**Point defects in crystals that contain cobalt and their calculated change in volume per atom and distance to the site's neighbours**

For 13 point defects in crystals that contain cobalt, the change in volume per atom and distance to the site's neighbours given below were calculated at the PET-OMat-S level using UPET.

```
crystal,crystal structure,defect,change in volume (%),mean distance to neighbours (Å)
Co2Rh,P3m1,25% Ni,-2.71,2.57
Zr2InCo2,P4/mbm,25% Na,2.05,2.86
CoS,NiAs type,"Bi-doped, cell of 36 atoms",7.12,2.70
MnFeCo2Ni4,Pmm2,25% Cu,0.70,2.52
AlCo2Ni,I4/mmm,11.1% Cd,1.87,2.61
CoCu2AuSn4,P3m1,25% In,0.50,2.73
Mn2Co3Ni3,P-4m2,16.7% Cu,1.04,2.53
MnFe2Co4Ni5,Pmmm,12.5% Cu,0.48,2.52
YGa5Co,P4/mmm,"Ca-doped, cell of 28 atoms",0.26,2.99
TaCo2,cubic Laves,"V-doped, cell of 24 atoms",-1.03,2.78
Ga4FeCo3,P4/mmm,12.5% Al,-0.40,2.50
NaCoF4,Cmmm,6.25% O,-0.64,1.61
Co2Ni9Pt,P4/mmm,11.1% Cu,0.75,2.51
```

The change in volume per atom and the distance to the site's neighbours of these crystals do not appear to be related in any systematic way. Of all entries, the distance to the site's neighbours is largest for Ca-doped YGa5Co, at 2.99 Å, and smallest for NaCoF4 with 6.25% O, at 1.61 Å.